Crystals of space group P3m1: computed minimum direct gaps

For 12 crystals of space group P3m1, the minimum direct gaps were calculated with HSE06 using Quantum ESPRESSO. The values are given below. Structural relaxation was done separately with PBEsol, and the relaxed structures were used as input. No calculation is needed for the mean atomic mass, which is fixed by the formula of each crystal.

```
crystal     mean atomic mass (u)  minimum direct gap (eV)
LaLuO3                      72.4                     6.00
LuYO3                       62.4                     6.10
LiAg2BrCl2                  62.2                     3.12
LaYO3                       55.2                     5.94
LuScO3                      53.6                     5.81
Sr2PH                       51.8                     2.24
LaScO3                      46.4                     5.35
LaAlO3                      42.8                     4.23
RbLiS2                      39.1                     2.48
KLiS2                       27.5                     2.50
ScAlN2                      25.0                     4.57
NaLiS2                      23.5                     2.31
```

Mean atomic mass and minimum direct gap follow each other loosely: the crystals with a higher mean atomic mass are mostly those with a larger minimum direct gap. A counterexample is given by Sr2PH and ScAlN2. Although Sr2PH has the higher mean atomic mass (51.8 u against 25.0 u), a smaller minimum direct gap is obtained for it (2.24 eV against 4.57 eV). The minimum direct gap of LuYO3 (6.10 eV) and that of LiAg2BrCl2 (3.12 eV) differ clearly, even though their mean atomic mass is almost the same (62.4 u and 62.2 u).